# Calculated values of volume per atom, bulk modulus and density for crystals that contain titanium

The table reports volume per atom, bulk modulus and density for 15 crystals that contain titanium. These values were not measured but calculated, with PET-OMat-S in UPET.

```
crystal	structure	volume per atom (Å³)	bulk modulus (GPa)	density (g/cm³)
LiTi2	P6_3/mmc	16.26	74	3.50
Ti2SiGe	P-6m2	17.59	99	4.64
Y3TiO6	P-62m	17.26	106	3.95
Ti2Ta	cubic Laves	17.38	118	8.81
Ti3Mo	Fm-3m	16.42	125	6.06
Ti2Pt2Si3Ge	Pm	15.83	129	8.43
Ti2NbMoSi8	Pmm2	14.48	144	4.87
Ti2NiIrSi4	Pm	13.99	156	6.81
ZrTiNi8As4	Cmmm	13.15	170	8.20
HfTi2MoO8	P2	12.76	176	5.40
Ti3Co4Pt	R-3m	12.93	183	9.22
TiMoSi	P-62m	15.16	184	6.28
ScTiAl2O6	P-3m1	10.36	195	3.89
TiAgIr2	P4/mmm	15.20	216	14.76
Zr3HfTi2N6	Cm	11.29	239	7.75
```

Across the table, a higher bulk modulus mostly coincides with a smaller volume per atom. One deviation is seen for TiAgIr2 compared with ZrTiNi8As4: the bulk modulus is higher for TiAgIr2 (216 GPa) than for ZrTiNi8As4 (170 GPa), whereas the volume per atom of TiAgIr2 (15.20 Å³) is larger than that of ZrTiNi8As4 (13.15 Å³). Likewise, the bulk modulus of Ti2Ta is higher than that of LiTi2 (118 GPa compared with 74 GPa), whereas its volume per atom is larger (17.38 Å³ against 16.26 Å³). The bulk modulus is highest for Zr3HfTi2N6 (239 GPa) and lowest for LiTi2 (74 GPa).